Calculated Poisson's ratio, elastic constant C44 and elastic constant C12 of 7 crystals that contain strontium (AM05, VASP).

| crystal | structure | Poisson's ratio | C44 (GPa) | C12 (GPa) |
|---|---|---|---|---|
| SrMgTe2 | P4/mmm | 0.2496 | 16.31 | 31 |
| Sr2SiO4 | I4/mmm | 0.2424 | 73.94 | 90 |
| SrS | rock salt | 0.2278 | 26.26 | 18 |
| Sr2TiPbO6 | P4/mmm | 0.2681 | 65.83 | 79 |
| SrPbO3 | cubic perovskite | 0.2724 | 45.40 | 50 |
| SrMgO2 | P4/mmm | 0.2268 | 72.47 | 67 |
| SrMgS2 | P4/mmm | 0.2328 | 30.80 | 44 |

SrPbO3 has the highest Poisson's ratio (0.2724), SrMgO2 the lowest Poisson's ratio (0.2268). Elastic constant C12 and Poisson's ratio show no clear relation in this table.